Computed band gap, lattice parameter a and density of selected crystals of space group Pm that contain bromine

Here we collect calculated band gap, lattice parameter a and density for 8 crystals of space group Pm that contain bromine. The calculations used PBE+D3(BJ) and were run in GPAW.

| crystal | band gap (eV) | a (Å) | density (g/cm³) |
|---|---|---|---|
| WAsBr | 0.000 | 6.03 | 9.24 |
| W4As3Te2Br3 | 0.000 | 5.93 | 9.25 |
| TaPtAs2Br2 | 0.000 | 5.91 | 8.50 |
| Ti2I2BrCl3 | 0.000 | 6.35 | 3.90 |
| NbAlAs2Br2 | 0.249 | 6.24 | 5.03 |
| ScVAs2Br2 | 0.587 | 6.10 | 4.92 |
| Hf2Ti2BrN4Cl3 | 1.109 | 8.04 | 5.20 |
| HfTiBrN2Cl | 1.119 | 8.04 | 5.44 |

- Of the crystals in the table, 3 contain chlorine. Their mean band gap is 0.743 eV, while the others average 0.167 eV.
- The band gap and the lattice parameter a tend to go together in this table: a larger band gap usually comes with a larger lattice parameter a.
- Compare ScVAs2Br2 with Ti2I2BrCl3. Although ScVAs2Br2 has the larger band gap (0.587 eV versus 0.000 eV), its lattice parameter a of 6.10 Å is smaller than the 6.35 Å of Ti2I2BrCl3.